The values in the following table are the outward shift of the neighbours and maximum shift of a host atom of 8 point defects in crystals that contain antimony. I obtained them from PBEsol calculations carried out in GPAW.

| crystal | crystal structure | defect | mean outward shift of neighbours (Å) | max. shift of a host atom (Å) |
|---|---|---|---|---|
| ScGeSbTe4 | – | Te-on-Sc antisite, sheet, cell of 28 atoms | 0.0 | 1.14 |
| TiCdSb2S6 | R3 | Sb vacancy (site 1 of 2), cell of 29 atoms | 0.0 | 0.72 |
| Al2GaIn3Sb6 | P3m1 | In vacancy (site 1 of 3), cell of 35 atoms | -0.5 | 0.53 |
| B2SbAs | P-4m2 | As-on-B antisite, cell of 32 atoms | 0.3 | 0.47 |
| AlGa3SbAs3 | Pm | Sb-on-Ga antisite (next to 4 As), cell of 32 atoms | 0.2 | 0.36 |
| Al2SbP | P-4m2 | Al-on-Sb antisite, cell of 32 atoms | -0.1 | 0.19 |
| BiSbTe2S | – | Sb-on-Te antisite (next to 2 Bi and 1 Sb), sheet, cell of 20 atoms | -0.1 | 0.17 |
| Al3SbAs2 | P3m1 | Al-on-Sb antisite, cell of 24 atoms | 0.0 | 0.12 |

I find the largest maximum shift of a host atom for the Te-on-Sc antisite in ScGeSbTe4 and the smallest for the Al-on-Sb antisite in Al3SbAs2, at 1.14 Å and 0.12 Å respectively. Sorting the crystals by outward shift of the neighbours brings no clear order into their maximum shift of a host atom. Among the crystals that contain aluminium, 4 in all, the maximum shift of a host atom averages 0.30 Å. The remaining crystals average 0.62 Å.